## Calculated elastic constant C44 and bulk modulus for crystals of two elements

The table lists elastic constant C44 and bulk modulus for 11 crystals of two elements. All values were calculated at the SevenNet-l3i5 level with SevenNet 0.13.0.

```
crystal	C44 (GPa)	bulk modulus (GPa)
Ru4W (I4/m)	134	293
Nb2C (CdI2 type)	58	205
Zn3Co (P4_2/mnm)	46	104
Zr3O2 (R-3c)	62	228
K3Bi (Fm-3m)	12	12
Zn3Mo (Cu3Au type)	71	134
Co2Ir (P-3m1)	109	269
SnO2 (Fd-3m)	63	82
MnAu3 (Cu3Au type)	25	130
Ta3S4 (P6_3/m)	55	92
TaC (rock salt)	113	326
```

The highest bulk modulus in the table is that of TaC (326 GPa), the lowest that of K3Bi (12 GPa). Elastic constant C44 and bulk modulus tend to rise together across the table. SnO2 departs from the tendency relative to MnAu3: elastic constant C44 63 GPa against 25 GPa, bulk modulus 82 GPa against 130 GPa. Its bulk modulus is thus lower although its elastic constant C44 is higher. With elastic constant C44 values of 62 GPa and 63 GPa, Zr3O2 and SnO2 are close in elastic constant C44. Their bulk modulus differs clearly: 228 GPa against 82 GPa.